Effective electron mass and band gap of crystals of space group Pm-3m

We ran r2SCAN calculations in GPAW for 10 crystals of space group Pm-3m. The table shows the resulting effective electron mass and band gap. We did not relax the structures again here. They had already been relaxed with PBEsol. Note on the mass column: these values come from the formulas, not from the calculations.

| crystal | electron mass (mₑ) | band gap (eV) | mean atomic mass (u) |
|---|---|---|---|
| Ca4Te3Se | 0.355 | 2.0 | 77.76 |
| Li4I3Br | 0.343 | 4.9 | 61.05 |
| Li8TeS3 | 0.393 | 3.0 | 23.28 |
| Rb3AgBr4 | 0.349 | 2.1 | 85.49 |
| Li8Se3O | 0.433 | 2.9 | 25.70 |
| Na8SeS3 | 0.300 | 3.0 | 29.92 |
| Na8Se3S | 0.275 | 2.8 | 37.74 |
| Li8Te3S | 0.345 | 2.8 | 39.20 |
| RbAg3Br4 | 0.240 | 1.4 | 91.09 |
| Li8SeO3 | 0.571 | 3.4 | 15.21 |

A higher mean atomic mass mostly goes with a smaller band gap here. Li4I3Br and Li8Se3O go against this tendency. Li4I3Br has the higher mean atomic mass (61.05 u against 25.70 u), but its band gap is larger (4.9 eV against 2.9 eV).